**Point defects in crystals that contain gallium and their maximum atomic spin moment, maximum shift of a host atom, defect formation energy and outward shift of the neighbours**

We consider 6 point defects in crystals that contain gallium. Their maximum atomic spin moment, maximum shift of a host atom, defect formation energy and outward shift of the neighbours were calculated with GPAW 26.7.0 at the PBEsol level and are listed below.

```
crystal,crystal structure,defect,max. spin moment of an atom (μB),max. shift of a host atom (Å),defect formation energy (eV),mean outward shift of neighbours (Å)
Ga2TeS2,I4_1md,"Ga-on-Te antisite, cell of 30 atoms",0.2,0.081,2.157,0.0
CaGa2S4,Cccm,"Ga-on-Ca antisite, cell of 28 atoms",0.2,0.053,4.942,0.0
MnGa2Co,I4/mmm,"Ga-on-Mn antisite, cell of 32 atoms",2.5,0.129,0.697,0.0
V6GaGe,Pm-3,"Ga-on-Ge antisite, cell of 32 atoms",0.2,0.023,0.752,0.0
MnGa4,Im-3m,"Mn-on-Ga antisite, cell of 30 atoms",3.0,0.180,2.446,0.1
Al3GaBiSb3,Pmm2,"Sb-on-Ga antisite, cell of 32 atoms",0.0,0.270,1.669,0.3
```

The Sb-on-Ga antisite in Al3GaBiSb3 shows the largest maximum shift of a host atom in the table (0.270 Å), while the smallest belongs to the Ga-on-Ge antisite in V6GaGe (0.023 Å). As the maximum shift of a host atom increases, the outward shift of the neighbours mostly increases too.